Band gaps across crystals that contain tellurium

The band gaps of 6 crystals that contain tellurium were calculated with TM in VASP 6.6.1 and are gathered in the table that follows. Structural relaxation was done separately, with HSE06+D3, prior to the calculations reported here. The mean atomic mass in the table is not a calculated result but follows directly from the chemical formula.

| crystal | mean atomic mass (u) | band gap (eV) |
|---|---|---|
| BiSbTe2Se (P2/m) | 133.0 | 0.19 |
| Bi3SbTe4Se2 (Pm) | 141.7 | 0.30 |
| Bi6Te3Se4S2 (P-1) | 134.4 | 1.12 |
| Bi6Te3Se4S2 (Cm) | 134.4 | 1.13 |
| InGeTe3 (R-3) | 114.0 | 0.81 |
| Bi2Te2Se (R-3m) | 150.4 | 0.37 |

The largest band gap in the set belongs to Bi6Te3Se4S2 (Cm) (1.13 eV), and the smallest belongs to BiSbTe2Se (0.19 eV). The band gap and the mean atomic mass show no clear relation in this table.